# Substitution energy and distance to the site's neighbours for a set of point defects in crystals that contain boron

The calculations used PBE in GPAW and cover 9 point defects in crystals that contain boron. For each, the table gives the substitution energy and distance to the site's neighbours.

| crystal | crystal structure | defect | substitution energy (eV) | mean distance to neighbours (Å) |
|---|---|---|---|---|
| GaBAs2 | R3m | Al-doped, cell of 28 atoms | -0.22 | 2.3969 |
| FeB4 | Pnnm | Mo-doped, cell of 40 atoms | 0.62 | 2.2264 |
| BP | I-4m2 | As-doped, +1.6% biaxial strain in the (001) plane, cell of 32 atoms | 0.82 | 2.0664 |
| LiGeB4 | Pmmm | In-doped, cell of 24 atoms | 1.52 | 2.6124 |
| AlInB2P4 | R3m | Ge-doped, cell of 32 atoms | 0.13 | 2.4273 |
| BN | wurtzite | Zn-doped, cell of 48 atoms | 6.91 | 1.8433 |
| Co2B | I4/mcm | Se-doped, cell of 24 atoms | 2.86 | 2.3220 |
| B6As | R-3m | Ge-doped, cell of 28 atoms | 3.02 | 2.1206 |
| CaB6 | Pm-3m | Sr-doped, cell of 56 atoms | -0.27 | 3.0615 |

Crystals with a higher substitution energy tend to have a smaller distance to the site's neighbours. In-doped LiGeB4 and Al-doped GaBAs2 run against this tendency. In-doped LiGeB4 has the higher substitution energy of the two (1.52 eV against -0.22 eV), yet its distance to the site's neighbours is larger (2.6124 Å against 2.3969 Å). Se-doped Co2B and As-doped BP likewise run against the tendency. With 2.86 eV, Se-doped Co2B has a higher substitution energy than As-doped BP, which has 0.82 eV. Nevertheless, the distance to the site's neighbours of Se-doped Co2B is larger: 2.3220 Å versus 2.0664 Å. The substitution energy is highest for Zn-doped BN and lowest for Sr-doped CaB6. All defects are neutral. Their energies refer to atoms exchanged with the pure elements.